Calculated shear modulus, elastic constant C12 and density of states near the Fermi level of crystals of three elements

Calculated values of shear modulus, elastic constant C12 and density of states near the Fermi level are given below for 6 crystals of three elements. All calculations used optB88-vdW and were run in CP2K.

| crystal | shear modulus (GPa) | C12 (GPa) | DOS within 0.2 eV of the Fermi level (states/eV per atom) |
|---|---|---|---|
| HfTiC2 (P4/mmm) | 179.8 | 135.71 | 0.143 |
| ReTeS (R3m) | 19.9 | 26.18 | 0.925 |
| Sc2AgAu (Heusler) | 34.6 | 84.02 | 0.805 |
| LuPd2Sn (Heusler) | 31.9 | 106.69 | 0.462 |
| ReTeS (P6_3mc) | 22.3 | 33.25 | 0.877 |
| CaCdAu2 (Heusler) | 18.0 | 61.35 | 0.389 |

At the top of the range for density of states near the Fermi level is ReTeS (R3m), with 0.925 states/eV per atom. At the bottom is HfTiC2, with 0.143 states/eV per atom. On the whole, crystals with a higher density of states near the Fermi level have a lower elastic constant C12. Sc2AgAu and CaCdAu2 are an exception: the density of states near the Fermi level of Sc2AgAu is higher (0.805 states/eV per atom against 0.389 states/eV per atom), but its elastic constant C12 of 84.02 GPa is higher than that of CaCdAu2 (61.35 GPa).